Calculations with LDA in Quantum ESPRESSO yield the minimum direct gap and electron affinity of 7 sheets that contain iodine, which the table collects. The structures entering these calculations are those obtained earlier by relaxation with PBE+D3(BJ).

| crystal | form | minimum direct gap (eV) | electron affinity (eV) |
|---|---|---|---|
| CdI2 | single layer | 2.5 | 4.230 |
| CdPbI4 | single layer | 2.5 | 4.205 |
| HfIN | single layer | 2.1 | 4.325 |
| LiIO4 | 5 layers | 1.7 | 7.204 |
| Sb2S2IBr | 2 layers | 1.5 | 4.329 |
| NbIBrO | single layer | 0.8 | 4.795 |
| NbI2O | 2 layers | 0.7 | 4.762 |

With 7.204 eV, LiIO4 has the largest electron affinity of all, while the electron affinity of CdPbI4, 4.205 eV, is the smallest in the table. As a tendency, the minimum direct gap is smaller in those crystals whose electron affinity is larger.

LiIO4 and NbI2O depart from this pattern. The electron affinity is larger for LiIO4 (7.204 eV) than for NbI2O (4.762 eV), yet the minimum direct gap of LiIO4, at 1.7 eV, is larger than the 0.7 eV found for NbI2O. Averaged over the 3 crystals that contain oxygen, the electron affinity is 5.587 eV. Over the remaining crystals it is 4.272 eV.